## Density of states near the Fermi level, formation energy and density of crystals that contain aluminium: calculated values

Below, 19 crystals that contain aluminium are listed together with their density of states near the Fermi level, formation energy and density, which were obtained from r2SCAN+D3(BJ) calculations in the unnamed code. Some of these crystals exist only on paper, and calculations of this kind do not show whether all of them can be made.

```
crystal      structure  DOS within 0.2 eV of the Fermi level (states/eV per atom)  formation energy (eV/atom)  density (g/cm³)
Al2In2As3N        Amm2                                                       0.09                     -0.3795             5.05
Al2TeSe2          R-3m                                                       0.13                     -0.7338             4.87
LiAl             Fd-3m                                                       0.13                     -0.2051             1.81
Al4BiSb3          I4mm                                                       0.14                     -0.0051             5.05
TaAl5              R32                                                       0.20                     -0.2125             5.57
Al5W               R32                                                       0.24                     -0.1751             5.93
Al5Mo              R32                                                       0.25                     -0.2674             4.29
ZrAl3           I4/mmm                                                       0.25                     -0.5389             4.22
Zn2Al7           P-31m                                                       0.32                      0.0270             3.83
TiAlCu2        Heusler                                                       0.39                     -0.3475             6.40
TiAl5              R32                                                       0.43                     -0.2151             3.23
Ta2Al5Ag        P4/mmm                                                       0.53                     -0.1125             7.85
NbAlRhRu          P4mm                                                       0.59                     -0.6906             9.37
Ti4Al5Ag        P4/mmm                                                       0.64                     -0.3872             4.57
Y3Ti3Al2C2        P4mm                                                       0.66                     -0.4246             4.41
La3Ti3Al2C2       P4mm                                                       0.69                     -0.2424             5.36
Ta2Al5Pt        P4/mmm                                                       0.75                     -0.3212             9.21
V2Al            I4/mmm                                                       0.82                     -0.2200             5.19
Ti2Al         P6_3/mmc                                                       1.01                     -0.3560             4.21
```

Across these crystals, the density gives no clear indication of the density of states near the Fermi level. Among the crystals, 6 contain titanium. Their mean density of states near the Fermi level is 0.64 states/eV per atom, against 0.34 states/eV per atom for the remainder.